Computed shear modulus, elastic constant C33 and Poisson's ratio for crystals that contain tin

We calculated the shear modulus, elastic constant C33 and Poisson's ratio of 18 crystals that contain tin with MACE-MPA-0, using MACE 0.3.16, and list them in the following table. The mean atomic mass is taken from the formulas. It is not an output of the calculations.

| crystal | structure | shear modulus (GPa) | C33 (GPa) | mean atomic mass (u) | Poisson's ratio |
|---|---|---|---|---|---|
| Tl2SnBiAsS6 | P3 | 10.2 | 29 | 91 | 0.3117 |
| AlAgSnTe4 | I-4 | 12.7 | 38 | 109 | 0.2821 |
| Ge2Sn2Pb3C3 | P3m1 | 13.4 | 83 | 104 | 0.3978 |
| Ag5Sn | R32 | 19.0 | 99 | 110 | 0.3656 |
| Ta3SnTe6 | P6_3/mcm | 21.6 | 39 | 143 | 0.2389 |
| SrInSn | P6_3/mmc | 22.8 | 44 | 107 | 0.2349 |
| In3Pd8Sn | P-6m2 | 24.2 | 198 | 110 | 0.4053 |
| Si6SnPb | P-42m | 26.6 | 94 | 62 | 0.3191 |
| ZnBeSn2As4 | I-42m | 28.3 | 89 | 76 | 0.3082 |
| Ti2SnPb3O9 | P4mm | 33.6 | 54 | 65 | 0.2916 |
| Ge9Sn | R3m | 35.2 | 131 | 77 | 0.2809 |
| Si6GeSn | R3m | 38.2 | 139 | 45 | 0.2862 |
| Ni2SnBi | P-6m2 | 42.2 | 130 | 111 | 0.2948 |
| NaTiSnBiO6 | R3 | 66.0 | 184 | 49 | 0.2736 |
| HfGe2SnO8 | I-4 | 71.8 | 244 | 48 | 0.3376 |
| Ti5SnN8 | R-3m | 78.0 | 354 | 34 | 0.3346 |
| Ba3ZrSn2O9 | P4/mmm | 82.4 | 259 | 59 | 0.2499 |
| Ba4Zr3SnO12 | P4/mmm | 83.8 | 273 | 57 | 0.2556 |

Values of shear modulus range from 10.2 GPa for Tl2SnBiAsS6 to 83.8 GPa for Ba4Zr3SnO12. Across the table, a higher elastic constant C33 and a higher shear modulus generally occur together. Ag5Sn runs against this trend: its elastic constant C33 is higher than that of Ti2SnPb3O9 (99 GPa against 54 GPa), yet its shear modulus is lower (19.0 GPa against 33.6 GPa). In3Pd8Sn and Ni2SnBi likewise deviate from the trend. With 198 GPa, the elastic constant C33 of In3Pd8Sn is higher than the 130 GPa of Ni2SnBi, but the shear modulus of In3Pd8Sn is lower: 24.2 GPa against 42.2 GPa. The 5 crystals that contain oxygen have a mean shear modulus of 67.5 GPa, the others one of 28.6 GPa.